## Films with (11-20) faces, with computed electron affinity, band gap and ionisation energy

Calculations with PBE+D3(BJ) in CP2K were carried out for 9 films with (11-20) faces, and the resulting electron affinity, band gap and ionisation energy are tabulated below. All structures used here had been relaxed beforehand, with LDA.

```json
[
  {"crystal": "La2AlGaO6(11-20)", "crystal structure": "R-3", "film": "5.4 Å", "electron affinity (eV)": 2.4, "band gap (eV)": 3.410, "ionisation energy (eV)": 5.86},
  {"crystal": "Al4C3(11-20)", "crystal structure": "R-3m", "film": "6.6 Å", "electron affinity (eV)": 3.2, "band gap (eV)": 1.414, "ionisation energy (eV)": 4.63},
  {"crystal": "ZnTe(11-20)", "crystal structure": "wurtzite", "film": "6.4 Å", "electron affinity (eV)": 3.2, "band gap (eV)": 1.950, "ionisation energy (eV)": 5.20},
  {"crystal": "Cd2TeS(11-20)", "crystal structure": "P3m1", "film": "6.5 Å", "electron affinity (eV)": 3.6, "band gap (eV)": 1.937, "ionisation energy (eV)": 5.55},
  {"crystal": "GaInSb2(11-20)", "crystal structure": "R3m", "film": "4.4 Å", "electron affinity (eV)": 3.8, "band gap (eV)": 1.072, "ionisation energy (eV)": 4.84},
  {"crystal": "LiBSe2(11-20)", "crystal structure": "P3m1", "film": "5.3 Å", "electron affinity (eV)": 4.0, "band gap (eV)": 1.037, "ionisation energy (eV)": 5.04},
  {"crystal": "Hg2TeSe(11-20)", "crystal structure": "P3m1", "film": "6.6 Å", "electron affinity (eV)": 4.1, "band gap (eV)": 1.137, "ionisation energy (eV)": 5.21},
  {"crystal": "ZnSiN2(11-20)", "crystal structure": "R3m", "film": "7.6 Å", "electron affinity (eV)": 4.2, "band gap (eV)": 1.219, "ionisation energy (eV)": 5.45},
  {"crystal": "Hg3TeS2(11-20)", "crystal structure": "P3m1", "film": "8.5 Å", "electron affinity (eV)": 4.4, "band gap (eV)": 0.745, "ionisation energy (eV)": 5.13}
]
```

If the crystals are compared pairwise, the one with the larger electron affinity mostly has the smaller band gap. Exceptions do occur. For ZnSiN2(11-20), an electron affinity of 4.2 eV is found together with a band gap of 1.219 eV, and for GaInSb2(11-20), an electron affinity of 3.8 eV together with a band gap of 1.072 eV. Thus ZnSiN2(11-20) has the larger electron affinity, but its band gap is larger. At one end of the range lies Hg3TeS2(11-20), whose electron affinity of 4.4 eV is the largest in the table. At the other end lies La2AlGaO6(11-20), with 2.4 eV.